## Computed volume per atom and elastic constant C12 of crystals with the cubic perovskite structure

The calculations covered 7 crystals with the cubic perovskite structure. They were done in SevenNet 0.13.0 with SevenNet-l3i5. The table records the volume per atom and elastic constant C12 for each.

| crystal | volume per atom (Å³) | C12 (GPa) |
|---|---|---|
| AlCoO3 | 9.5 | 175 |
| BaSiO3 | 11.3 | 170 |
| BaGeO3 | 12.7 | 96 |
| BaSnO3 | 14.7 | 79 |
| SrRuSe3 | 25.6 | 59 |
| BaPbO3 | 16.5 | 55 |
| KMgF3 | 13.3 | 38 |

Elastic constant C12 and volume per atom tended to move in opposite directions. A higher elastic constant C12 usually came with a smaller volume per atom. Compare SrRuSe3 with KMgF3. The elastic constant C12 of SrRuSe3 was 59 GPa, that of KMgF3 was 38 GPa. The volume per atom came to 25.6 Å³ and 13.3 Å³. So the volume per atom of SrRuSe3 was larger, against the tendency. The highest elastic constant C12 belonged to AlCoO3. It came to 175 GPa. The lowest belonged to KMgF3, at 38 GPa.